Below are the density, mean nearest-neighbour distance and formation energy of 6 crystals that contain silicon. All values were calculated at the MACE-MPA-0 level with MACE 0.3.16.

```
crystal            density (g/cm³)  mean nearest-neighbour distance (Å)  formation energy (eV/atom)
Si7C (Cm)                    2.441                                2.154                      0.1887
BaZrSi3O9 (P-6c2)            3.640                                1.754                     -3.1905
CoNiSi (P3m1)                7.509                                2.326                     -0.4526
Si2Ge5C (P3m1)               4.516                                2.252                      0.2845
SiC3O8 (C2)                  2.908                                1.392                     -1.4665
CrSi (P6_3/mmc)              3.853                                2.368                      0.5646
```

The formation energy ranges from -3.1905 eV/atom for BaZrSi3O9 to 0.5646 eV/atom for CrSi. As a rule, though not without exceptions, a higher formation energy goes together with a larger mean nearest-neighbour distance in this table. Compare Si7C with CoNiSi. The formation energy is 0.1887 eV/atom for Si7C and -0.4526 eV/atom for CoNiSi, so it is higher for Si7C, yet the mean nearest-neighbour distance of Si7C, 2.154 Å, is smaller than the 2.326 Å of CoNiSi.